Calculated bulk modulus and elastic constant C13 of crystals of space group R3m

Listed are 17 crystals of space group R3m together with their bulk modulus and elastic constant C13. The values were calculated in SIESTA with LDA.

| crystal | bulk modulus (GPa) | C13 (GPa) |
|---|---|---|
| CdSiN2 | 160 | 105.9 |
| ZnGeN2 | 172 | 89.6 |
| Al2PN | 117 | 68.4 |
| MgPbSeS | 66 | 49.0 |
| ReTeS | 65 | 41.6 |
| Cd2TeSe | 54 | 39.1 |
| Sb2Te2Se | 51 | 37.7 |
| In2AsP | 64 | 36.5 |
| BiSbSe3 | 51 | 35.6 |
| BiSbTe3 | 47 | 34.5 |
| BiSbS3 | 51 | 32.9 |
| GeSb2Te2S2 | 48 | 32.5 |
| Na2Li2SeS | 36 | 26.4 |
| WTe2 | 53 | 22.2 |
| Zn2AsBr | 44 | 18.6 |
| Ga2TeSe | 33 | 15.8 |
| Mg2AsBr | 30 | 15.8 |

The series BiSbS3 32.9 GPa, BiSbSe3 35.6 GPa, BiSbTe3 34.5 GPa differs only in one element, taken from successive rows of the same group, but the elastic constant C13 shows no monotonic trend along it. The elastic constant C13 and the bulk modulus tend to increase together: where the elastic constant C13 is higher, the bulk modulus is mostly higher too. One departure from this pattern concerns BiSbTe3 and WTe2. The elastic constant C13 of BiSbTe3 is higher (34.5 GPa against 22.2 GPa), while its bulk modulus is lower (47 GPa against 53 GPa). Averaged over the 3 crystals that contain nitrogen, the elastic constant C13 is 88.0 GPa. For the others it is 31.3 GPa.